# Table of band gaps for crystals that contain strontium

Here we collect the band gaps of 12 crystals that contain strontium. The values come from calculations with rSCAN, run in Quantum ESPRESSO. All structures were first relaxed with PBEsol. The calculations here used those structures. The mean atomic mass comes from the chemical formula, not from the calculations.

```
crystal           structure  mean atomic mass (u)  band gap (eV)
SrCaPI               P4/mmm                    71           0.00
Sr2PH                  P3m1                    52           1.75
SrPt5                P6/mmm                   177           0.00
SrCl2              fluorite                    53           5.89
SrTiO3               I4/mcm                    37           2.49
Sr2HfTiO6              Amm2                    50           3.17
SrCaTi2O6             I-42m                    32           2.75
SrF2               fluorite                    42           7.58
SrSi6N8                Imm2                    25           3.70
CsSrI3                   Cm                   120           4.31
CsSrBr3                  Cm                    92           4.81
SrTiO3     cubic perovskite                    37           2.40
```

Knowing the band gap of a crystal here says little about its mean atomic mass.

The calculations say nothing about whether these crystals can be made. Some of them exist only on paper.